### Crystals of space group Cmm2 that contain oxygen and their formation energy, volume per atom and density

For 10 crystals of space group Cmm2 that contain oxygen, we compute the formation energy, volume per atom and density with MACE-MPA-0, using MACE 0.3.16, and collect the results in the table below.

<table>
<tr><th>crystal</th><th>formation energy (eV/atom)</th><th>volume per atom (Å³)</th><th>density (g/cm³)</th></tr>
<tr><td>ZrHf2Pb3O9</td><td>-2.678</td><td>14.78</td><td>9.091</td></tr>
<tr><td>Hf2NbSiO8</td><td>-3.111</td><td>11.35</td><td>7.387</td></tr>
<tr><td>HfGeSn2O8</td><td>-2.240</td><td>11.82</td><td>7.216</td></tr>
<tr><td>Hf2TiSiO8</td><td>-3.259</td><td>10.90</td><td>7.124</td></tr>
<tr><td>Hf2TiNbO8</td><td>-3.291</td><td>12.20</td><td>7.100</td></tr>
<tr><td>HfSiGeSnO8</td><td>-2.427</td><td>10.63</td><td>6.847</td></tr>
<tr><td>Mg2BiSb3O12</td><td>-1.803</td><td>12.00</td><td>6.265</td></tr>
<tr><td>Ba2SrTi3O9</td><td>-3.248</td><td>13.04</td><td>5.519</td></tr>
<tr><td>Zr2SiGeO8</td><td>-2.763</td><td>10.96</td><td>5.193</td></tr>
<tr><td>ZrSi2GeO8</td><td>-2.582</td><td>9.65</td><td>4.992</td></tr>
</table>

In this table, the volume per atom and the formation energy show no clear relation.